We calculated the density of states near the Fermi level and work function of 7 films with (001) faces that contain oxygen with revPBE, using SIESTA. The results are collected in the table.

```
crystal        crystal structure                     film  DOS within 0.2 eV of the Fermi level (states/eV per atom)  work function (eV)
Cu2AuO6(001)                   –   7 Å, Cu at the surface                                                      1.951                6.47
Ag2AuO6(001)                   –   7 Å, Ag at the surface                                                      1.643                6.29
AuO2(001)                      –   7 Å, Au at the surface                                                      1.277                6.18
BaIrPbO4(001)                  –  13 Å, Pb at the surface                                                      0.600                3.29
BaSrIrO4(001)                  –  13 Å, Sr at the surface                                                      0.554                1.99
Ba2IrO4(001)                   –  13 Å, Ba at the surface                                                      0.527                1.15
Sr2VO4(001)               I4/mmm                   12.8 Å                                                      0.386                1.29
```

In most cases, the crystals with the higher density of states near the Fermi level also showed the larger work function. The trend did not hold for Ba2IrO4(001) and Sr2VO4(001): Ba2IrO4(001) had the higher density of states near the Fermi level (0.527 states/eV per atom, against 0.386 states/eV per atom for Sr2VO4(001)), but its work function, 1.15 eV, was smaller than that of Sr2VO4(001), 1.29 eV.